# Computed defect formation energy and outward shift of the neighbours for tungsten vacancies

The table lists the defect formation energy and outward shift of the neighbours of 6 tungsten vacancies, calculated with LDA in VASP.

```
crystal  crystal structure                                             defect  defect formation energy (eV)  mean outward shift of neighbours (Å)
WO3              ReO3 type                        W vacancy, cell of 31 atoms                         19.60                                  0.01
NbW2C2N               P3m1  W vacancy (next to 3 C and 3 N), cell of 23 atoms                          5.67                                  0.10
NbW2CN2              P-6m2                        W vacancy, cell of 23 atoms                          3.28                                  0.06
WMo3N2                Pmm2          W vacancy (site 1 of 2), cell of 23 atoms                          1.12                                 −0.01
W2MoN3               P-6m2                        W vacancy, cell of 23 atoms                         −0.99                                  0.05
WMoN2                 Pmm2                        W vacancy, cell of 31 atoms                         −1.61                                  0.06
```

The outward shift of the neighbours does not follow the defect formation energy in any clear way. In the table, the W vacancy in WMoN2 has the lowest defect formation energy, −1.61 eV, and the W vacancy in WO3 the highest, 19.60 eV. The mean defect formation energy is −0.49 eV for the 3 crystals that contain molybdenum and 9.52 eV for all others. The defects are neutral, and their energies are for atoms exchanged with the pure elements.